Table of mean nearest-neighbour distance, Young's modulus and elastic constant C11 for crystals that contain cadmium

Using SIESTA 5.4.2 at the vdW-DF-C09 level, the mean nearest-neighbour distance, Young's modulus and elastic constant C11 were obtained for 9 crystals that contain cadmium. They are listed below.

| crystal | structure | mean nearest-neighbour distance (Å) | Young's modulus (GPa) | C11 (GPa) |
|---|---|---|---|---|
| MgCdAg2 | Heusler | 2.8612 | 78.75 | 96.70 |
| HfCd2 | cubic Laves | 2.9387 | 139.14 | 178.72 |
| CdSe | zinc blende | 2.6552 | 36.69 | 62.63 |
| Cd2Si | antifluorite | 2.7695 | 49.76 | 89.32 |
| CdAg | CsCl type | 2.8650 | 75.58 | 109.89 |
| CdCl2 | R-3m | 2.6415 | 31.32 | 57.40 |
| BaCd2TeC | P3m1 | 2.5987 | 65.76 | 80.53 |
| CdCl2 | CdI2 type | 2.6401 | 32.47 | 60.10 |
| CdAg2S2 | P-3m1 | 2.6471 | 32.08 | 100.17 |

On the whole, the Young's modulus is higher where the elastic constant C11 is higher. CdAg2S2 and BaCd2TeC go against this: CdAg2S2 has the higher elastic constant C11 (100.17 GPa against 80.53 GPa), yet its Young's modulus is lower (32.08 GPa against 65.76 GPa). The extremes of Young's modulus are HfCd2 with 139.14 GPa and CdCl2 (R-3m) with 31.32 GPa.